### How crystals of 5 elements compare in mean nearest-neighbour distance, minimum direct gap and effective hole mass

For 10 crystals of 5 elements, we calculate the mean nearest-neighbour distance, minimum direct gap and effective hole mass with PBEsol, running the calculations in VASP, and collect the results in the table below.

<table>
<tr><th>crystal</th><th>structure</th><th>mean nearest-neighbour distance (Å)</th><th>minimum direct gap (eV)</th><th>hole mass (mₑ)</th></tr>
<tr><td>ZnCdC4S4N4</td><td>I-4</td><td>1.4591</td><td>3.70</td><td>4.00</td></tr>
<tr><td>ScGaInBN4</td><td>P2/m</td><td>1.6928</td><td>1.66</td><td>0.74</td></tr>
<tr><td>Li4Ti2SiPbO10</td><td>P-4m2</td><td>1.8285</td><td>1.97</td><td>1.61</td></tr>
<tr><td>SrHfTiSnO6</td><td>Pmm2</td><td>2.0351</td><td>2.57</td><td>0.53</td></tr>
<tr><td>SrCa2Zr2Nb2O12</td><td>R-3m</td><td>2.1059</td><td>2.24</td><td>1.35</td></tr>
<tr><td>SrTiSnPbO6</td><td>P4/mmm</td><td>2.1390</td><td>2.35</td><td>1.21</td></tr>
<tr><td>YSc2AlInN5</td><td>Imm2</td><td>2.1928</td><td>0.85</td><td>0.43</td></tr>
<tr><td>YSc3AlInN6</td><td>Pmm2</td><td>2.2212</td><td>0.74</td><td>0.44</td></tr>
<tr><td>ZnBeGeSnP4</td><td>I-4</td><td>2.2695</td><td>1.14</td><td>0.21</td></tr>
<tr><td>K4AgAuSbAs</td><td>Cm</td><td>2.9814</td><td>1.13</td><td>1.38</td></tr>
</table>

Where the minimum direct gap is larger, the mean nearest-neighbour distance tends to be smaller. Compare SrTiSnPbO6 with ScGaInBN4. The minimum direct gap is larger for SrTiSnPbO6, 2.35 eV against 1.66 eV, and still the mean nearest-neighbour distance of SrTiSnPbO6 is larger: 2.1390 Å against 1.6928 Å.

ZnBeGeSnP4 and YSc2AlInN5 break the pattern too. ZnBeGeSnP4 has the larger minimum direct gap, 1.14 eV against 0.85 eV, yet its mean nearest-neighbour distance of 2.2695 Å is larger than the 2.1928 Å of YSc2AlInN5. No crystal here has a minimum direct gap above that of ZnCdC4S4N4, 3.70 eV, and none falls below that of YSc3AlInN6, 0.74 eV.